Listed here are 9 crystals of space group P3m1 that contain phosphorus with their formation energy, band gap, density and mean nearest-neighbour distance. The values come from calculations with PW91, run in SIESTA 5.4.2.

\begin{tabular}{lrrrr}
\hline
crystal & formation energy (eV/atom) & band gap (eV) & density (g/cm³) & mean nearest-neighbour distance (Å) \\
\hline
Al2InAsP2 & -0.47 & 1.5 & 3.549 & 2.451 \\
ScGaP2 & -0.69 & 1.0 & 3.096 & 2.460 \\
AlGaInP3 & -0.42 & 1.0 & 3.659 & 2.422 \\
Al6SbAs2P3 & -0.51 & 0.4 & 3.098 & 2.448 \\
In6SbAs2P3 & -0.21 & 0.0 & 4.944 & 2.638 \\
GaIn2Sb2P & -0.15 & 0.0 & 5.067 & 2.664 \\
AlIn2Sb2P & -0.17 & 0.0 & 4.697 & 2.663 \\
Ga6SbAs2P3 & -0.31 & 0.0 & 4.567 & 2.453 \\
AlGaPN & -0.49 & 0.0 & 3.648 & 2.058 \\
\hline
\end{tabular}

The mean nearest-neighbour distance ranges from 2.058 Å for AlGaPN to 2.664 Å for GaIn2Sb2P. A higher formation energy goes, on the whole, with a larger mean nearest-neighbour distance.

AlGaInP3 runs against this tendency: its formation energy of −0.42 eV/atom is higher than that of ScGaP2 (−0.69 eV/atom), yet its mean nearest-neighbour distance, 2.422 Å, is smaller than the 2.460 Å of ScGaP2. Down one group of the periodic table, with only one element changed, the mean nearest-neighbour distance rises at each step: Al6SbAs2P3 2.448 Å, Ga6SbAs2P3 2.453 Å, In6SbAs2P3 2.638 Å. Compared with measurements, band gaps from PW91 are usually too small. Calculations of this kind do not show whether all of these crystals can be made, and some exist only on paper.